Using GPAW with PBE, the density and volume per atom were calculated for 9 crystals that contain zirconium, and the table below presents them side by side.

```
crystal            density (g/cm³)  volume per atom (Å³)
ZrHfGe2O8 (I-4)               7.02                 10.70
ZrHfTi2N4 (Cccm)              8.08                 10.83
ScZr3N4 (Pm-3m)               6.55                 11.88
ZrHf2TiO8 (Cmm2)              6.99                 12.35
ZrN (WC type)                 7.07                 12.35
ZrCo2Si2 (I4/mmm)             6.48                 13.60
Sr2ZrHfO6 (Fm-3m)             6.24                 14.40
ZrHf3Si4 (Pm)                 8.84                 17.36
ZrAs (NiAs type)              6.59                 20.95
```

For this set of crystals, the density and the volume per atom vary largely independently of one another. Density follows directly from two quantities: the mean atomic mass and the volume per atom. Dividing the first, in u, by the second, in Å³, and multiplying by 1.6605 yields the density in g/cm³. Of all the crystals in the table, ZrHf3Si4 has the highest density, at 8.84 g/cm³, whereas Sr2ZrHfO6 has the lowest density, at 6.24 g/cm³.